### Transverse speed of sound, bulk modulus and Young's modulus across crystals that contain molybdenum, as calculated

For 7 crystals that contain molybdenum, the transverse speed of sound, bulk modulus and Young's modulus were calculated with HSE06 in the unnamed code, and the table gathers the results.

<table>
<tr><th>crystal</th><th>transverse speed of sound (km/s)</th><th>bulk modulus (GPa)</th><th>Young's modulus (GPa)</th></tr>
<tr><td>Ta3MoC4 (Pmmm)</td><td>4.25</td><td>354.1</td><td>583.49</td></tr>
<tr><td>CoMo2 (I4/mcm)</td><td>3.49</td><td>292.6</td><td>326.17</td></tr>
<tr><td>NbWMo2 (F-43m)</td><td>3.11</td><td>271.7</td><td>309.09</td></tr>
<tr><td>NbMo3 (Immm)</td><td>3.40</td><td>261.1</td><td>299.97</td></tr>
<tr><td>Al2W3Mo3 (R32)</td><td>3.46</td><td>261.0</td><td>370.98</td></tr>
<tr><td>Ni2Mo (Immm)</td><td>3.31</td><td>260.0</td><td>287.01</td></tr>
<tr><td>WMoSiGe3 (Amm2)</td><td>4.19</td><td>203.7</td><td>410.45</td></tr>
</table>

NbWMo2 has the lowest transverse speed of sound in the set, 3.11 km/s, while that of Ta3MoC4 is the highest, at 4.25 km/s. In most rows, transverse speed of sound and Young's modulus move together: a higher transverse speed of sound usually comes with a higher Young's modulus. The rule does not hold for every pair. CoMo2 has a higher transverse speed of sound than Al2W3Mo3 (3.49 km/s against 3.46 km/s), yet a lower Young's modulus (326.17 GPa against 370.98 GPa).